Computed Young's modulus, elastic constant C13 and minimum optical phonon frequency for a set of crystals that contain gallium

The table below lists the Young's modulus, elastic constant C13 and minimum optical phonon frequency of 13 crystals that contain gallium, as calculated with SevenNet-0 in SevenNet.

```
crystal,Young's modulus (GPa),C13 (GPa),min. optical phonon at Γ (cm⁻¹)
Li6Ga5Cd (P3m1),13,24.4,26.3
Mg6GaSn (P4/mmm),21,32.6,57.5
Zr6Ga2Ag (P-62m),32,96.5,53.1
GaCuS2 (P3m1),59,39.7,65.2
Ga3CoCu (P3m1),73,81.1,91.1
Ga7As2P5 (R3m),76,46.9,33.0
Mn6GaCdC2 (P4/mmm),101,94.5,59.9
LuGa2Ni2C (I4/mmm),114,90.2,67.8
Ga5Co2Ru3 (R-3m),155,137.6,75.1
GaFe6Sn (P4/mmm),161,129.0,68.6
Lu2GaInO6 (P-6m2),163,120.0,-40.7
Ti4Ga2CN (P-3m1),164,105.7,70.6
ScGaN2 (R-3m),234,114.7,111.2
```

The lowest elastic constant C13 was calculated for Li6Ga5Cd, 24.4 GPa, whereas Ga5Co2Ru3 reaches the highest elastic constant C13 in the set, 137.6 GPa. When the crystals are compared in pairs, the one with the higher elastic constant C13 usually also has the higher Young's modulus. A counterexample is Zr6Ga2Ag, whose elastic constant C13 (96.5 GPa) is higher than that of Ga7As2P5 (46.9 GPa) but whose Young's modulus (32 GPa) is lower than the value for Ga7As2P5 (76 GPa). Ga5Co2Ru3 and Ti4Ga2CN likewise depart from the tendency. The elastic constant C13 of Ga5Co2Ru3 is higher (137.6 GPa versus 105.7 GPa), but its Young's modulus of 155 GPa is lower than the 164 GPa obtained for Ti4Ga2CN.

In the table of phonon frequencies, negative values denote imaginary frequencies. Their presence indicates that the structure is not stable in this form.